# Density, maximum atomic spin moment and volume per atom across crystals of three elements

Each row is one of 10 crystals of three elements. The columns give density, maximum atomic spin moment and volume per atom. Every value was calculated with LAK, using VASP 6.6.1.

```
crystal          structure  density (g/cm³)  max. spin moment of an atom (μB)  volume per atom (Å³)
CoNi2Pt               C2/m             12.1                               2.1                 12.72
Fe3Pd2Pt            P4/mmm             10.9                               3.4                 14.58
CaIrO3                Cmcm              7.9                               0.7                 11.74
MnPdSb               I-4m2              7.3                               4.3                 21.32
TaVO4               P2_1/c              7.2                               1.9                 11.38
GdScO3                P3m1              6.4                               6.7                 13.08
Cr2HgS4             spinel              5.0                               3.1                 20.42
Mn2TeSe               P3m1              4.3                               4.5                 30.31
TiClF3    cubic perovskite              3.7                               0.4                 12.61
MgCr2S4             spinel              3.1                               3.1                 19.35
```

No crystal here exceeds GdScO3 in maximum atomic spin moment, at 6.7 μB. None falls below TiClF3, at 0.4 μB. The maximum atomic spin moment and the volume per atom tend to rise together. Crystals with a larger maximum atomic spin moment mostly have a larger volume per atom. The trend fails for GdScO3 and Cr2HgS4. By maximum atomic spin moment, GdScO3 is ahead: 6.7 μB against 3.1 μB. By volume per atom, the result is smaller for GdScO3: 13.08 Å³ against 20.42 Å³.